I computed the formation energy and maximum atomic spin moment of 9 crystals of 5 elements at the LDA level with GPAW, and the table below summarizes the values. The mean atomic mass follows from the formula alone and is not a result of the calculations.

| crystal | structure | formation energy (eV/atom) | max. spin moment of an atom (μB) | mean atomic mass (u) |
|---|---|---|---|---|
| Cr2WMoPb4O12 | I4/mmm | −1.9415 | 2.28 | 70.2 |
| Sr4Cr2WMoO12 | I4/mmm | −2.8528 | 2.07 | 46.3 |
| CrGa4Fe2WGe4 | I-42m | −0.0561 | 1.60 | 76.4 |
| Ga4Fe2WMoGe4 | I-42m | −0.0325 | 1.51 | 80.1 |
| NbGa4Fe2WGe4 | I-42m | −0.0685 | 1.48 | 79.8 |
| Ti2MnAl2FePt2 | P-4m2 | −0.7386 | 0.95 | 81.3 |
| LaScTiAlO6 | R3 | −3.4889 | 0.64 | 35.5 |
| Mg2Zn4CdCuO8 | Pm | −1.7747 | 0.54 | 38.4 |
| Ti2MnAl2FePd2 | P-4m2 | −0.5763 | 0.29 | 59.2 |

The lowest formation energy in this set is that of LaScTiAlO6 (−3.4889 eV/atom), and the highest is that of Ga4Fe2WMoGe4 (−0.0325 eV/atom). The formation energy and the mean atomic mass mostly rise together in this table: a higher formation energy usually goes with a higher mean atomic mass. The tendency does not hold for CrGa4Fe2WGe4 and Ti2MnAl2FePt2. The formation energy of CrGa4Fe2WGe4 is higher (−0.0561 eV/atom, against −0.7386 eV/atom for Ti2MnAl2FePt2). Its mean atomic mass is lower (76.4 u, against 81.3 u). The 5 crystals that contain iron have a mean formation energy of −0.2944 eV/atom, compared with −2.5145 eV/atom for the others.